### Calculated ionisation energy and minimum direct gap of sheets that contain bismuth

The following table gives calculated values of ionisation energy and minimum direct gap for 12 sheets that contain bismuth. All values were obtained with r2SCAN+rVV10 in VASP. The crystal structures had been relaxed beforehand with PBE+D3(BJ).

| crystal | form | ionisation energy (eV) | minimum direct gap (eV) |
|---|---|---|---|
| Bi2Sb2Te5Se | 2 layers | 5.02 | 0.53 |
| Bi2Se3 | 3 layers | 5.68 | 0.59 |
| BiSb3Te2Se4 | 2 layers | 5.36 | 0.68 |
| Bi4Te4SeS | 2 layers | 5.29 | 0.76 |
| Bi2Se2S | turned 180°, Se over Bi | 5.86 | 0.81 |
| Bi2TeSe2 | 3 layers | 5.67 | 0.89 |
| Bi2SbAsTe5Se | single layer | 5.19 | 0.91 |
| Bi3SbTe6 | single layer | 5.45 | 1.34 |
| Bi2Te3 | single layer | 5.60 | 1.49 |
| BiIO | 3 layers | 6.61 | 2.20 |
| BiI3 | 4 layers | 6.62 | 2.72 |
| LiBiCl4 | single layer | 7.76 | 3.58 |

The table shows a broad tendency for the minimum direct gap to follow the ionisation energy: where the ionisation energy is higher, the minimum direct gap is usually larger too. One departure concerns Bi2Se3 and Bi2SbAsTe5Se. With an ionisation energy of 5.68 eV, Bi2Se3 exceeds Bi2SbAsTe5Se (5.19 eV), while its minimum direct gap, at 0.59 eV, is smaller than that of Bi2SbAsTe5Se, at 0.91 eV. The comparison of Bi2Se2S with Bi3SbTe6 likewise departs from the trend. Here Bi2Se2S exhibits the higher ionisation energy (5.86 eV versus 5.45 eV), yet its minimum direct gap of 0.81 eV is smaller than the 1.34 eV found for Bi3SbTe6. The minimum direct gap is largest for LiBiCl4, at 3.58 eV, and smallest for Bi2Sb2Te5Se, at 0.53 eV.